Volume per atom and density of crystals that contain sulfur

The following table contains calculated volume per atom and density for 17 crystals that contain sulfur. The calculations used PET-MAD-S 1.6 as implemented in UPET 0.3.1. The column of mean atomic mass depends only on the formula of each crystal, not on the calculations.

| crystal | volume per atom (Å³) | mean atomic mass (u) | density (g/cm³) |
|---|---|---|---|
| TlNi2S2 (I4/mmm) | 18.228 | 77.18 | 7.03 |
| In2Ni3S2 (R-3m) | 16.145 | 67.12 | 6.90 |
| Ag2SnPbS4 (C2/m) | 21.273 | 83.74 | 6.54 |
| In4SeSO4 (Pmmm) | 17.338 | 63.43 | 6.08 |
| WPbS4 (I4_1/a) | 25.411 | 86.55 | 5.66 |
| Ge2SnTe2S (P3m1) | 27.406 | 91.87 | 5.57 |
| Sn4PbS5 (I4/mmm) | 25.190 | 84.23 | 5.55 |
| Be3Hg2SeS4 (R3m) | 19.004 | 63.54 | 5.55 |
| Cd6TeSe4S (Cm) | 29.211 | 95.83 | 5.45 |
| Ag5PS4ICl (Pm) | 22.777 | 71.74 | 5.23 |
| RbLuS2 (R-3m) | 25.976 | 81.14 | 5.19 |
| Ge8Se5S3 (C2/m) | 21.462 | 67.00 | 5.18 |
| FeS2 (Pa-3) | 13.127 | 39.99 | 5.06 |
| YScV2Si4S4 (I4mm) | 16.088 | 39.69 | 4.10 |
| SrNiS3 (P6_3/mmc) | 19.880 | 48.50 | 4.05 |
| Zr2HfTiS8 (C222) | 22.887 | 55.44 | 4.02 |
| Zn2AlAgS4 (I-42m) | 20.408 | 49.23 | 4.01 |

Crystals with a larger volume per atom generally have a higher mean atomic mass as well. Zr2HfTiS8 and TlNi2S2 are one exception. Zr2HfTiS8 has the larger volume per atom of the two, 22.887 Å³ compared with 18.228 Å³, while its mean atomic mass, 55.44 u, is lower than that of TlNi2S2, 77.18 u.